Listed here are 8 crystals of space group Cm that contain phosphorus with their minimum direct gaps. The values come from calculations with HSE06@PBE, run in GPAW 26.7.0. Structural relaxation preceded these calculations and was done with LDA. Only the formula is needed for the mean atomic mass, which is therefore not a result of the calculations.

| crystal | mean atomic mass (u) | minimum direct gap (eV) |
|---|---|---|
| Al2Ga3P5 | 41.80 | 2.8 |
| AlGa3P4 | 45.01 | 2.3 |
| AlGa5AsP5 | 50.45 | 1.6 |
| AlGa2InP4 | 50.64 | 2.1 |
| AlGa2In3P6 | 58.06 | 2.0 |
| AlGa6InAs6P2 | 66.98 | 1.5 |
| Al2In2As3P | 67.42 | 1.6 |
| AlIn2As2P | 72.91 | 1.6 |

A higher mean atomic mass goes, on the whole, with a smaller minimum direct gap. AlGa2In3P6 runs against this tendency: its mean atomic mass of 58.06 u is higher than that of AlGa5AsP5 (50.45 u), yet its minimum direct gap, 2.0 eV, is larger than the 1.6 eV of AlGa5AsP5. Of the crystals listed, Al2Ga3P5 has the largest minimum direct gap, 2.8 eV, and AlGa6InAs6P2 the smallest, 1.5 eV. Split by whether they contain arsenic, the crystals give mean minimum direct gaps of 1.6 eV for the 4 that do and 2.3 eV for the others.

Some of these crystals exist only on paper, and calculations like these do not tell whether all of them can be made.